This exercise uses 8 crystals of space group Pmmm that contain nickel. Their lattice parameter a and density of states near the Fermi level come from calculations with PBE in GPAW. The mean atomic mass is not a calculated result. It follows from the formula.

```
crystal,mean atomic mass (u),a (Å),DOS within 0.2 eV of the Fermi level (states/eV per atom)
NiPtW2,155.4,2.70,0.750
Ni2AuIr,126.6,2.74,1.464
Ta2Ni3Ru3,105.1,3.74,0.918
ZnNi2Re,92.2,2.60,0.810
MnFeNiPt,91.1,3.67,1.078
Co2NiPd,70.7,2.59,1.198
Al4NiCu2Pt,61.1,3.00,0.237
TiAlCoNi,48.1,2.88,0.845
```

The lattice parameter a ranges from 2.59 Å for Co2NiPd to 3.74 Å for Ta2Ni3Ru3. Is the mean atomic mass related to the lattice parameter a here? The table shows no clear link.